Calculated values, PET-OMAD-S in UPET 0.3.1: formation energy, Debye temperature, mean nearest-neighbour distance and estimated Vickers hardness for 12 crystals that contain tin, one row per crystal.

```
crystal,formation energy (eV/atom),elastic Debye temperature (K),mean nearest-neighbour distance (Å),estimated Vickers hardness (GPa)
Si3SnC4 (R3m),0.112,799.73,1.91,21
SnC3 (P-4m2),1.387,663.27,1.79,18
GeSn6C5 (Pmm2),0.724,397.15,2.22,10
Si8Ge2SnC (P1),0.159,455.63,2.20,7
Si8Ge3Sn (C2),0.048,414.04,2.39,7
Si9Ge2Sn (Cm),0.044,428.61,2.37,7
Sn3N4 (I-43d),0.204,341.55,2.06,6
Si3GeSn2 (Imm2),0.111,303.68,2.49,5
Si2SnC (Pmm2),0.445,327.98,2.11,4
Si3Ge3Sn4 (Imm2),0.101,264.75,2.53,4
SiGe6Sn5 (P31m),0.040,243.43,2.54,4
GeSn3 (P2/m),0.043,193.53,2.67,3
```

Of all rows, SnC3 shows the highest formation energy, at 1.387 eV/atom. The lowest formation energy belongs to SiGe6Sn5, at 0.040 eV/atom. On the whole the formation energy falls as the mean nearest-neighbour distance rises, with some exceptions. I note GeSn6C5 as an exception. Against Si3SnC4, it has the larger mean nearest-neighbour distance (2.22 Å against 1.91 Å), while its formation energy is higher (0.724 eV/atom against 0.112 eV/atom). There is one more case of this kind. Although the mean nearest-neighbour distance of Si3GeSn2 (2.49 Å) is larger than that of Si9Ge2Sn (2.37 Å), the formation energy of Si3GeSn2 is higher, 0.111 eV/atom compared with 0.044 eV/atom for Si9Ge2Sn. The mean nearest-neighbour distance hardly separates GeSn6C5 from Si8Ge2SnC (2.22 Å against 2.20 Å), while the formation energy does: 0.724 eV/atom against 0.159 eV/atom. Averaged over the 5 crystals that contain carbon, the formation energy is 0.565 eV/atom. For the rest it is 0.084 eV/atom.